The table lists the electron affinity and band gap of 10 films that contain oxygen. We calculate all values with PBE+D3(BJ) in CP2K. We first relax all structures with PBE and then carry out the calculations on them.

| crystal | crystal structure | film | electron affinity (eV) | band gap (eV) |
|---|---|---|---|---|
| MgZn5O6(10-10) | P31m | 14.8 Å | 4.947 | 1.351 |
| In2O3(0001) | R-3c | 7.4 Å | 5.155 | 1.502 |
| GaInO3(0001) | R-3 | 14.3 Å | 4.651 | 1.544 |
| NaSbO3(10-11) | R-3 | 13.5 Å | 4.630 | 1.676 |
| LaCuSO(100) | P4/nmm | 8.0 Å | 2.226 | 1.744 |
| MgZn2O3(11-20) | P3m1 | 6.5 Å | 3.988 | 1.789 |
| CsLiTeO4(100) | I-4 | 15.1 Å | 4.078 | 2.623 |
| LaLuO3(100) | Pnma | 9.0 Å | 2.221 | 2.995 |
| MgSiO3(0001) | R-3 | 4.6 Å | 1.119 | 3.482 |
| BaMgC2O6(11-20) | R-3m | 10.2 Å | 2.584 | 3.838 |

BaMgC2O6(11-20) has the largest band gap in the table (3.838 eV), and MgZn5O6(10-10) has the smallest band gap (1.351 eV). The band gap and the electron affinity mostly move in opposite directions: a larger band gap usually comes with a smaller electron affinity. CsLiTeO4(100) does not follow this trend. Its band gap is larger than that of LaCuSO(100) (2.623 eV against 1.744 eV), but its electron affinity is larger (4.078 eV against 2.226 eV). Likewise, BaMgC2O6(11-20) does not follow the tendency when we compare it with LaLuO3(100). Its band gap is larger, 3.838 eV against 2.995 eV, but its electron affinity is larger, 2.584 eV against 2.221 eV.